Listed below are 16 crystals that contain oxygen together with their band gap and formation energy, as calculated in GPAW at the r2SCAN level. Unlike the other columns, the mean atomic mass is fixed by the formula and was not computed.

| crystal | structure | band gap (eV) | formation energy (eV/atom) | mean atomic mass (u) |
|---|---|---|---|---|
| Zr3Hf4TiO4 | Cm | 0.00 | -1.883 | 91.6 |
| CaFeBrO2 | C2/m | 0.90 | -2.204 | 41.6 |
| MgSn2O3 | Cmm2 | 0.97 | -1.715 | 51.6 |
| NaAgCO3 | P6_3/mmc | 1.49 | -1.333 | 31.8 |
| YNbPb2O6 | P4/mmm | 1.52 | -2.339 | 69.2 |
| WTeO6 | P2/m | 1.70 | -1.630 | 50.9 |
| Zn3SO2 | Cmc2_1 | 1.84 | -1.379 | 43.4 |
| SnO2 | I4/mmm | 2.53 | -1.364 | 50.2 |
| SrSnO3 | Imma | 2.54 | -2.483 | 50.9 |
| Zr7N4O8 | P-1 | 3.07 | -3.045 | 43.3 |
| YAlO3 | cubic perovskite | 3.40 | -3.499 | 32.8 |
| Ca2SnO4 | Pbam | 3.49 | -2.723 | 37.6 |
| Ba2ZrHfO6 | Fm-3m | 3.90 | -3.616 | 64.0 |
| Si3Sn2O10 | Imm2 | 3.97 | -2.283 | 32.1 |
| YScTa2O8 | P2 | 4.68 | -3.504 | 52.0 |
| ZrHfO4 | I4_1/a | 4.85 | -3.746 | 55.6 |

The band gap and the formation energy tend to move in opposite directions: a larger band gap mostly goes with a lower formation energy. The trend does not hold for SnO2 and CaFeBrO2. Although the band gap of SnO2 is larger (2.53 eV against 0.90 eV), its formation energy of -1.364 eV/atom is higher than the -2.204 eV/atom of CaFeBrO2.